**Crystals of space group P1 that contain nitrogen: calculated lattice parameter a, lattice parameter b and density**

The lattice parameter a, lattice parameter b and density of 17 crystals of space group P1 that contain nitrogen were determined by MACE-MPA-0 calculations in MACE 0.3.16 and are presented below. The mean atomic mass is not a computed quantity but follows directly from the chemical formula.

```
crystal	a (Å)	b (Å)	density (g/cm³)	mean atomic mass (u)
SiGe2CN4O2	4.78	5.2308	3.92	27.34
MgZn3Si4N8	5.07	5.2950	4.32	27.80
Mg3ZnSi4N8	5.04	5.3195	3.48	22.67
Zn4Si3GeN8	5.12	5.3446	5.04	33.15
Ta4Nb2C2N	4.94	5.3985	12.58	105.29
TiSi2GeN4O2	5.08	5.4593	3.26	26.47
Mg4Si2GeSnN8	5.17	5.5883	3.93	28.55
TiGe3N4O2	5.22	5.6084	3.99	35.38
ZrHf2Si3N8	5.74	5.7583	6.53	46.04
Sc2Al3InN6	5.74	5.7696	4.06	30.81
Ti3GeN4O2	5.39	5.8043	3.11	30.43
ZrHf2Ge3N8	5.89	5.9211	7.25	55.58
Al2Ga2AsPN2	6.01	6.0788	4.25	40.91
ZrHfCN	6.38	6.3811	9.93	73.93
ZrHf2Sn3N8	6.60	6.6182	7.00	65.46
YGa9In2N12	6.31	6.6430	6.03	46.42
SiGeN2O	5.70	7.3698	3.63	28.95
```

Among the crystals considered, ZrHf2Sn3N8 has the largest lattice parameter a (6.60 Å), while SiGe2CN4O2 has the smallest (4.78 Å). A larger lattice parameter a is, for the most part, accompanied by a larger lattice parameter b. This tendency is not without exceptions. Although Al2Ga2AsPN2 has the larger lattice parameter a (6.01 Å against 5.70 Å for SiGeN2O), its lattice parameter b of 6.0788 Å is smaller than that of SiGeN2O, 7.3698 Å. A comparable exception arises for MgZn3Si4N8 and Ta4Nb2C2N. The larger lattice parameter a belongs to MgZn3Si4N8 (5.07 Å, compared with 4.94 Å for Ta4Nb2C2N), but the lattice parameter b of MgZn3Si4N8, 5.2950 Å, is smaller than that of Ta4Nb2C2N, 5.3985 Å. Sc2Al3InN6 and SiGeN2O are almost identical in lattice parameter a, with 5.74 Å and 5.70 Å, but differ markedly in lattice parameter b: 5.7696 Å against 7.3698 Å.